## Crystals of space group P1 that contain oxygen: Poisson's ratio, bulk modulus and lattice parameter a

Calculated Poisson's ratio, bulk modulus and lattice parameter a are tabulated for 10 crystals of space group P1 that contain oxygen. Calculations were done with SevenNet-0 in SevenNet.

```
crystal         Poisson's ratio  bulk modulus (GPa)   a (Å)
Hf2TiNbO8                 0.291                 154  5.0370
Hf3WO8                    0.313                 155  5.1424
ZrHf3O8                   0.278                 167  5.1470
Zr3HfO8                   0.288                 163  5.1885
Li2Al2SiGe3O12            0.293                 114  5.4355
Na8TiSiO8                 0.277                  51  5.7124
Na8GeSnO6                 0.270                  31  5.8138
Ba3SrIn4O10               0.317                  93  6.0284
Ge3Se4O2                  0.285                  24  6.1373
La3Y3TaNbO14              0.246                 106  6.5887
```

Of all entries, La3Y3TaNbO14 has the largest lattice parameter a (6.5887 Å) and Hf2TiNbO8 the smallest (5.0370 Å). A tendency is seen: as the bulk modulus rises, the lattice parameter a mostly falls. Compare La3Y3TaNbO14 (bulk modulus 106 GPa, lattice parameter a 6.5887 Å) with Na8GeSnO6 (bulk modulus 31 GPa, lattice parameter a 5.8138 Å). La3Y3TaNbO14 has the higher bulk modulus, yet the larger lattice parameter a. Averaged over the 4 crystals that contain hafnium, the lattice parameter a is 5.1287 Å. Over the remaining crystals it is 5.9527 Å.